Using Quantum ESPRESSO 7.5, the band gap, mean nearest-neighbour distance and density were calculated at the PBE+U level for 15 crystals of three elements, and the values are summarised in the following table.

```
crystal                    band gap (eV)  mean nearest-neighbour distance (Å)  density (g/cm³)
TiC2O6 (C222)                       2.83                               1.4293              2.7
Si2N2O (Cmc2_1)                     4.93                               1.6775              2.7
HfSiO4 (Cmmm)                       1.89                               1.8635              7.2
BiVO4 (P4/nbm)                      1.64                               1.8701              6.9
HfGeO4 (P2/c)                       3.35                               1.9311              6.9
HfTiO4 (P2/c)                       3.12                               1.9730              6.2
MgRh2O4 (spinel)                    1.08                               2.0387              6.1
ZrHfO4 (P-4m2)                      4.29                               2.0757              8.1
MgTiO3 (cubic perovskite)           1.58                               2.0789              3.5
BaTiO3 (Amm2)                       2.33                               2.1026              5.8
SrTiO3 (I4/mcm)                     2.31                               2.1170              4.9
BaTiO3 (P4mm)                       2.08                               2.1196              5.8
Mg3ZnO4 (Pm-3m)                     2.48                               2.1379              4.3
SrTiO3 (P4mm)                       2.19                               2.1418              4.9
ZnBeS2 (P-4m2)                      3.25                               2.1946              3.3
```

Values of the band gap range from 1.08 eV for MgRh2O4 to 4.93 eV for Si2N2O. For the crystals in the table, the density and the band gap appear to be unrelated.